**Point defects in crystals that contain niobium: change in volume per atom, distance to the site's neighbours, substitution energy and maximum gap near the Fermi level**

The following table gives calculated values for the change in volume per atom, distance to the site's neighbours, substitution energy and maximum gap near the Fermi level of 8 point defects in crystals that contain niobium. All values come from PBEsol calculations performed in the unnamed plane-wave code.

```
crystal   crystal structure                      defect  change in volume (%)  mean distance to neighbours (Å)  substitution energy (eV)  max. gap near the Fermi level (eV)
MgTaNbO6            P-42_1m  Mo-doped, cell of 36 atoms                  -0.5                           1.9644                      3.18                               1.871
NbCu3S4               P-43m  Ta-doped, cell of 32 atoms                   0.2                           2.3040                     -0.03                               1.644
Nb2O5                  Pbam   W-doped, cell of 28 atoms                   0.2                           1.8678                      2.33                               2.532
NbInO4                 P2/c  Si-doped, cell of 24 atoms                  -5.7                           1.8586                     -0.45                               3.082
TaNbO5                   P1  Ti-doped, cell of 42 atoms                  -0.5                           1.9141                      1.69                               2.692
YNbGe2O8                I-4  Si-doped, cell of 24 atoms                  -1.7                           1.6789                     -2.91                               2.719
NbGaO4                 C2/m  Se-doped, cell of 36 atoms                   3.6                           2.3656                      4.96                               1.960
LiNbO2             P6_3/mmc  Br-doped, cell of 32 atoms                  31.7                           2.9763                      5.98                               0.623
```

- A larger distance to the site's neighbours is usually accompanied by a higher substitution energy in this table.
- An exception is Ta-doped NbCu3S4 compared with W-doped Nb2O5. Its distance to the site's neighbours is larger: 2.3040 Å versus 1.8678 Å. Its substitution energy is lower: -0.03 eV versus 2.33 eV.
- The substitution energy is highest for Br-doped LiNbO2, with 5.98 eV, and lowest for Si-doped YNbGe2O8, with -2.91 eV.

All defects considered are neutral, with energies given for atoms exchanged with the pure elements.